Crystals of space group P4/m that contain boron compared by formation energy, lattice parameter c and density

Below are 8 crystals of space group P4/m that contain boron with their formation energy, lattice parameter c and density, as calculated using VASP with PBEsol.

```
crystal    formation energy (eV/atom)  c (Å)  density (g/cm³)
LaNdB4C4                       -0.475   3.82              5.6
LaLuB4C4                       -0.427   3.65              6.4
SrZrB4C4                       -0.297   3.49              4.5
SrHfB4C4                       -0.253   3.45              6.0
SrTiB4C4                       -0.152   3.42              3.9
CaZrB4C4                       -0.367   3.34              3.9
CaTaB4C4                       -0.120   3.20              5.8
MnFeMo4B4                      -0.507   3.14              8.7
```

There is no evident trend linking lattice parameter c to formation energy in the data below. Each step in SrTiB4C4 3.42 Å, SrZrB4C4 3.49 Å, SrHfB4C4 3.45 Å swaps one element for a heavier member of the same group, and lattice parameter c follows no single direction.